Calculated work function and mean nearest-neighbour distance of 7 single layers are collected in the table. All values were obtained with PW91 in VASP 6.6.1.

| crystal | work function (eV) | mean nearest-neighbour distance (Å) |
|---|---|---|
| VS2 | 5.55 | 2.354 |
| NbMoS4 | 6.08 | 2.435 |
| Ge2P2Te | 5.03 | 2.450 |
| HfSnSe4 | 5.92 | 2.704 |
| VTe2 | 4.65 | 2.705 |
| ReTe2 | 3.94 | 2.711 |
| NbTe2 | 4.68 | 2.816 |

- A larger mean nearest-neighbour distance is, in most cases, accompanied by a smaller work function.
- The trend does not hold for NbMoS4 and VS2. Although the mean nearest-neighbour distance of NbMoS4 is larger (2.435 Å compared with 2.354 Å), its work function is larger, at 6.08 eV against 5.55 eV.
- HfSnSe4 and ReTe2 are close in mean nearest-neighbour distance (2.704 Å versus 2.711 Å) but differ clearly in work function (5.92 eV versus 3.94 eV).
- The work function is largest for NbMoS4 (6.08 eV) and smallest for ReTe2 (3.94 eV).